MACE 0.3.16 calculations at the MACE-MPA-0 level were carried out for 11 crystals of space group Cm, and the resulting bulk modulus and longitudinal speed of sound are tabulated below.

```
crystal       bulk modulus (GPa)  longitudinal speed of sound (km/s)
ZrTaNb2N4                  335.7                                7.42
CoPd2Pt                    189.7                                4.64
Y3Sc2AlN6                  173.6                                7.57
ScAl2GaO6                  162.9                                8.07
Zr2Hf4P5C                  137.8                                5.36
Mg3CuO4                    129.3                                6.92
Y2HfTiO7                   113.9                                5.75
Al5SbAs4                    74.4                                5.57
Zn3HgSe4                    51.4                                3.66
MgCd4Te4S                   36.6                                3.29
Cd2Hg3Te3Se2                35.8                                2.85
```

The bulk modulus is mostly higher where the longitudinal speed of sound is higher. An exception is formed by Mg3CuO4 and CoPd2Pt: the longitudinal speed of sound of Mg3CuO4 (6.92 km/s) is higher than that of CoPd2Pt (4.64 km/s), yet its bulk modulus (129.3 GPa) is lower than that of CoPd2Pt (189.7 GPa).